## Crystals that contain phosphorus compared by density, volume per atom and minimum direct gap

We calculated the density, volume per atom and minimum direct gap for 16 crystals that contain phosphorus with WC in GPAW 26.7.0, and the results are listed below.

```
crystal,density (g/cm³),volume per atom (Å³),minimum direct gap (eV)
Al2GaP3 (P3m1),2.920,20.53,2.017
AlGa2P3 (I-4m2),3.490,20.56,1.708
Al3GaAs2P2 (P-4m2),3.466,21.71,1.404
AlGa3AsP3 (Cm),3.967,21.14,1.401
Al2GaInP4 (Amm2),3.477,21.64,1.297
MgGeP2 (I-42d),2.995,22.02,1.297
ScInPN (P3m1),4.446,19.12,0.904
Al2BAsP2 (I-4m2),3.101,17.99,0.698
Ga4As3P (I-42m),4.958,22.38,0.643
GaInP2 (R3m),4.469,22.90,0.626
AlB3P4 (P-4m2),2.812,13.53,0.458
Ga2BAsP2 (I-4m2),4.413,18.01,0.398
SrCa2PN (P4/mmm),3.201,22.07,0.341
In4AsP3 (Amm2),5.016,25.95,0.261
GaInAsP (Pmm2),5.001,24.11,0.232
AlIn2Sb2P (I-4m2),5.010,29.34,0.221
```

The density runs from 2.812 g/cm³ for AlB3P4 up to 5.016 g/cm³ for In4AsP3. There is a tendency here: a higher density usually goes along with a larger volume per atom.

Ga2BAsP2 and MgGeP2 go against this. With 4.413 g/cm³, Ga2BAsP2 has the higher density (for MgGeP2 it is 2.995 g/cm³), but the volume per atom of Ga2BAsP2, 18.01 Å³, is smaller than that of MgGeP2, 22.02 Å³. In g/cm³, the density is 1.6605 times the mean atomic mass in u divided by the volume per atom in Å³. For Ga4As3P, the density is 4.958 g/cm³ and the volume per atom is 22.38 Å³. For AlIn2Sb2P, the density is close at 5.010 g/cm³, but the volume per atom is clearly different at 29.34 Å³. If you take only the 6 crystals that contain indium, their density averages 4.570 g/cm³, compared with 3.532 g/cm³ for the rest.